Here we compare minimum optical phonon frequency, shear modulus, elastic constant C13 and Poisson's ratio for 9 crystals of space group P4/mmm. The values come from calculations with MACE-MPA-0, run in MACE 0.3.16.

```
crystal     min. optical phonon at Γ (cm⁻¹)  shear modulus (GPa)  C13 (GPa)  Poisson's ratio
CoRuSi2                                 121                88.17     195.42            0.350
HfMoSi4                                 120               128.50      75.12            0.210
NiRu2Si2Ge                               68                61.93     177.79            0.378
AlCdNi6C2                                60                62.72     125.00            0.343
Ti2CoCu                                  58                21.08     126.34            0.424
SrNb2PbO6                                24                57.12     110.40            0.351
NaTi2BiO6                              -175                84.38     117.02            0.288
Sr2TiSnO6                              -212                92.80      86.37            0.247
YScAl2O6                               -252               116.12     116.51            0.259
```

Of all the crystals here, CoRuSi2 has the highest elastic constant C13. Its value is 195.42 GPa. The lowest elastic constant C13 is that of HfMoSi4, 75.12 GPa. Crystals with a higher Poisson's ratio mostly have a higher elastic constant C13 as well. The trend is not strict. Not every crystal fits. Ti2CoCu has a higher Poisson's ratio than CoRuSi2 (0.424 against 0.350), but a lower elastic constant C13 (126.34 GPa against 195.42 GPa). SrNb2PbO6 and AlCdNi6C2 also break the pattern. SrNb2PbO6 has the higher Poisson's ratio, 0.351 against 0.343. Yet its elastic constant C13 is lower: 110.40 GPa against 125.00 GPa. By Poisson's ratio, CoRuSi2 and SrNb2PbO6 are almost equal (0.350 and 0.351). By elastic constant C13, they are not: 195.42 GPa against 110.40 GPa. Of the crystals listed, 3 contain silicon. On average their elastic constant C13 is 149.44 GPa, against 113.61 GPa for the rest.

Look at the signs in this table. A negative frequency here stands for an imaginary one. Imaginary frequencies mean the structure is not stable in this form.